**Distance to the site's neighbours and change in volume per atom of point defects in crystals that contain indium**

Below are calculated values of the distance to the site's neighbours and change in volume per atom for 11 point defects in crystals that contain indium. The method throughout was r2SCAN+D3(BJ), run in the unnamed plane-wave code.

\begin{tabular}{lrrrr}
\hline
crystal & crystal structure & defect & mean distance to neighbours (Å) & change in volume (\%) \\
\hline
Ga3In3Te4Se2 & Cm & Sb-doped, cell of 36 atoms & 2.7263 & -1.33 \\
In2Ag & I4/mcm & Au-doped, cell of 24 atoms & 2.9110 & -0.07 \\
InSe & P-6m2 & Y-doped, cell of 32 atoms & 2.7877 & 1.62 \\
InB2N3 & P3m1 & Zn-doped, cell of 48 atoms & 1.9580 & -2.34 \\
GaInCuAgSe4 & I-4 & Hg-doped, cell of 32 atoms & 2.6500 & -0.10 \\
Al4In3As4P3 & R3m & Si-doped, cell of 56 atoms & 2.5017 & 0.25 \\
InSb & zinc blende & Sr-doped, cell of 32 atoms & 3.1298 & 2.49 \\
ZnIn2S4 & P6\_3mc & Fe-doped, cell of 42 atoms & 2.3174 & 0.23 \\
InCuTe2 & I-42d & Br-doped, cell of 32 atoms & 2.7808 & 0.60 \\
YSc2In2N5 & R3m & Ti-doped, cell of 40 atoms & 2.2214 & -1.95 \\
InAs & zinc blende & Ti-doped, cell of 32 atoms & 2.5164 & -0.69 \\
\hline
\end{tabular}

Distance to the site's neighbours and change in volume per atom broadly go together here: a larger distance to the site's neighbours usually comes with a larger change in volume per atom. Sb-doped Ga3In3Te4Se2 goes against this: its distance to the site's neighbours is larger than that of Fe-doped ZnIn2S4 (2.7263 Å against 2.3174 Å), yet its change in volume per atom is smaller (-1.33 % against 0.23 %). For distance to the site's neighbours, the extremes are Sr-doped InSb at 3.1298 Å and Zn-doped InB2N3 at 1.9580 Å, the former being the largest and the latter the smallest in the set.